For 8 crystals of space group P-6, Young's modulus, elastic constant C11, mean nearest-neighbour distance and minimum optical phonon frequency were computed with SevenNet-l3i5, using SevenNet, and are collected below.

| crystal | Young's modulus (GPa) | C11 (GPa) | mean nearest-neighbour distance (Å) | min. optical phonon at Γ (cm⁻¹) |
|---|---|---|---|---|
| HfTiO2 | 259 | 304.26 | 2.11 | 91.91 |
| Zr3Co3SiGe2 | 154 | 216.23 | 2.55 | 92.47 |
| Hf3Co3SiGe2 | 154 | 225.10 | 2.53 | 73.58 |
| NbAlN2 | 222 | 322.85 | 2.03 | 162.89 |
| ZrWN2 | 127 | 304.06 | 2.15 | 49.32 |
| ZrTaN2 | 278 | 404.45 | 2.18 | 110.65 |
| ZrNbN2 | 278 | 390.56 | 2.18 | 136.26 |
| Ti3Co3SiGe2 | 151 | 211.92 | 2.43 | 87.95 |

On the whole, elastic constant C11 and Young's modulus rise together. Where the elastic constant C11 is higher, the Young's modulus is mostly higher too. Not every pair follows the tendency. The elastic constant C11 of ZrWN2 is higher than that of Zr3Co3SiGe2 (304.06 GPa versus 216.23 GPa), while its Young's modulus of 127 GPa is lower than the 154 GPa of Zr3Co3SiGe2. At the top of the range sits ZrTaN2, with an elastic constant C11 of 404.45 GPa. Ti3Co3SiGe2 is at the bottom with 211.92 GPa.